Below are 10 crystals of space group P3m1 with their lattice parameter a and formation energy, each calculated with rev-vdW-DF2 using Quantum ESPRESSO 7.5.

```
crystal	a (Å)	formation energy (eV/atom)
Ge2SeS3	3.47	-0.2535
Zr2Te3Se	3.85	-0.8936
TaSiSnC	3.14	0.4908
Pb2Te5SeC	4.16	0.3733
WSn3Se5S3	3.69	-0.3302
WMoSe2S2	3.23	-0.8138
HfPtSe2S2	3.66	-0.9849
Ge2As2Te5	4.14	-0.0518
ZnPbS2	3.91	-0.6072
Nb2W2Te3Se5	3.47	-0.5003
```

Of all the crystals listed, TaSiSnC has the highest formation energy (0.4908 eV/atom) and HfPtSe2S2 the lowest (−0.9849 eV/atom). Across the table, the formation energy does not follow the lattice parameter a in any obvious way. The crystals WSn3Se5S3 and HfPtSe2S2 have nearly the same lattice parameter a, 3.69 Å and 3.66 Å, but clearly different values of formation energy, −0.3302 eV/atom and −0.9849 eV/atom. If we split the table, the 5 crystals that contain sulfur come to a mean formation energy of −0.5979 eV/atom, compared with −0.1163 eV/atom for the remaining ones.